Crystals of three elements: band gaps

This page collects calculated band gaps for 15 crystals of three elements. The calculations used HSE06+D4 in the unnamed code. We did not relax the structures again here. They had already been relaxed with PBEsol. The column for mean atomic mass comes from the formula alone.

| crystal | band gap (eV) | mean atomic mass (u) |
|---|---|---|
| MgSiN2 (Pna2_1) | 5.50 | 20.1 |
| Cd2BrCl3 (P-6m2) | 2.40 | 68.5 |
| CaZn3O4 (R3m) | 2.68 | 37.5 |
| Mg2BrCl3 (P-6m2) | 4.20 | 39.1 |
| In2CS (P3m1) | 0.47 | 68.4 |
| GaInO3 (Cm) | 3.08 | 46.5 |
| ZnGa2S4 (I-42m) | 3.16 | 47.6 |
| Zn2BrCl3 (P-6m2) | 2.32 | 52.8 |
| In4SbP3 (R3m) | 0.00 | 84.2 |
| NaCuO (I4/mmm) | 2.66 | 34.2 |
| Ga3In2N5 (R3m) | 1.25 | 50.9 |
| InAlN2 (R3m) | 1.94 | 42.5 |
| InAgO2 (R-3m) | 1.63 | 63.7 |
| Ga3As2P (Imm2) | 1.85 | 65.0 |
| Al3As2P (Imm2) | 2.10 | 43.6 |

Where the mean atomic mass is higher, the band gap is usually smaller. Cd2BrCl3 and Ga3In2N5 go against this tendency. Cd2BrCl3 has the higher mean atomic mass (68.5 u against 50.9 u), but its band gap is larger (2.40 eV against 1.25 eV). The 6 crystals that contain indium have a mean band gap of 1.40 eV. The others average 2.99 eV.